Values of surface energy and density of states near the Fermi level in films that contain silicon

For 9 films that contain silicon, we calculated the surface energy and density of states near the Fermi level with r2SCAN+rVV10, using the unnamed code. The results are collected in the table below.

```json
[
  {"crystal": "Ni3Si(311)", "crystal structure": "Cu3Au type", "film": "4.2 Å", "surface energy (J/m²)": 2.68, "DOS within 0.2 eV of the Fermi level (states/eV per atom)": 0.89},
  {"crystal": "Hf2TaSi2(100)", "crystal structure": "P4/mbm", "film": "13.6 Å", "surface energy (J/m²)": 3.07, "DOS within 0.2 eV of the Fermi level (states/eV per atom)": 0.63},
  {"crystal": "Co2NiSi6(11-20)", "crystal structure": "P-3m1", "film": "5.6 Å", "surface energy (J/m²)": 2.08, "DOS within 0.2 eV of the Fermi level (states/eV per atom)": 0.49},
  {"crystal": "NiPtSi2(010)", "crystal structure": "Pmc2_1", "film": "11.6 Å", "surface energy (J/m²)": 2.50, "DOS within 0.2 eV of the Fermi level (states/eV per atom)": 0.47},
  {"crystal": "CoAuSi2(100)", "crystal structure": "Pmn2_1", "film": "5.2 Å", "surface energy (J/m²)": 1.68, "DOS within 0.2 eV of the Fermi level (states/eV per atom)": 0.45},
  {"crystal": "CoPtSi4(11-20)", "crystal structure": "R-3m", "film": "3.9 Å", "surface energy (J/m²)": 1.71, "DOS within 0.2 eV of the Fermi level (states/eV per atom)": 0.43},
  {"crystal": "ThCoSi3(100)", "crystal structure": "I4mm", "film": "10.3 Å", "surface energy (J/m²)": 1.63, "DOS within 0.2 eV of the Fermi level (states/eV per atom)": 0.38},
  {"crystal": "NiPdSiGe(001)", "crystal structure": "P2_1/m", "film": "12.0 Å", "surface energy (J/m²)": 1.62, "DOS within 0.2 eV of the Fermi level (states/eV per atom)": 0.36},
  {"crystal": "Si2Pb3C(100)", "crystal structure": "I-4m2", "film": "6.2 Å", "surface energy (J/m²)": 0.47, "DOS within 0.2 eV of the Fermi level (states/eV per atom)": 0.27}
]
```

The surface energy is highest for Hf2TaSi2(100) (3.07 J/m²) and lowest for Si2Pb3C(100) (0.47 J/m²). Crystals with a higher density of states near the Fermi level mostly show a higher surface energy too, although not every pair need follow this. Ni3Si(311) and Hf2TaSi2(100) run against this pattern. Ni3Si(311) has the higher density of states near the Fermi level (0.89 states/eV per atom vs. 0.63 states/eV per atom), and still its surface energy, 2.68 J/m², is lower than the 3.07 J/m² found for Hf2TaSi2(100).